**Maximum atomic spin moment and maximum gap near the Fermi level for point defects in crystals that contain nitrogen**

This table collects calculated maximum atomic spin moment and maximum gap near the Fermi level for 10 point defects in crystals that contain nitrogen, obtained with HSE06 as implemented in VASP 6.6.1. The crystal structures were relaxed with PBEsol before these calculations.

<table>
<tr><th>crystal</th><th>crystal structure</th><th>defect</th><th>max. spin moment of an atom (μB)</th><th>max. gap near the Fermi level (eV)</th></tr>
<tr><td>Ge2SiN4</td><td>Pm</td><td>12.5% O</td><td>0.35</td><td>2.078</td></tr>
<tr><td>AlN</td><td>rock salt</td><td>6.25% C</td><td>0.20</td><td>5.075</td></tr>
<tr><td>GaAlN2</td><td>R-3m</td><td>N interstitial, cell of 33 atoms</td><td>0.21</td><td>2.333</td></tr>
<tr><td>YScIn2N4</td><td>Pm</td><td>6.25% C</td><td>0.28</td><td>1.268</td></tr>
<tr><td>Si5GeN8</td><td>I-4</td><td>Bi-doped, cell of 28 atoms</td><td>0.16</td><td>1.565</td></tr>
<tr><td>ScAl5N6</td><td>Cm</td><td>N vacancy (site 2 of 6), cell of 35 atoms</td><td>0.18</td><td>1.242</td></tr>
<tr><td>Si3N4</td><td>I-43d</td><td>N interstitial, cell of 29 atoms</td><td>0.38</td><td>2.005</td></tr>
<tr><td>Si3Ge3N8</td><td>R3</td><td>N vacancy (next to 3 Si), cell of 27 atoms</td><td>0.10</td><td>2.182</td></tr>
<tr><td>ScAlInN3</td><td>P3m1</td><td>Al vacancy (site 1 of 2), cell of 35 atoms</td><td>0.39</td><td>1.584</td></tr>
<tr><td>LiH2N</td><td>I-4</td><td>Li vacancy (14-fold site), cell of 31 atoms</td><td>0.20</td><td>3.566</td></tr>
</table>

No clear connection between maximum gap near the Fermi level and maximum atomic spin moment appears in these data. Of all entries, the Al vacancy in ScAlInN3 has the largest maximum atomic spin moment (0.39 μB) and the N vacancy in Si3Ge3N8 the smallest (0.10 μB). A close match in maximum gap near the Fermi level does not mean a close match in maximum atomic spin moment: Bi-doped Si5GeN8 and the Al vacancy in ScAlInN3 have 1.565 eV and 1.584 eV, but 0.16 μB and 0.39 μB.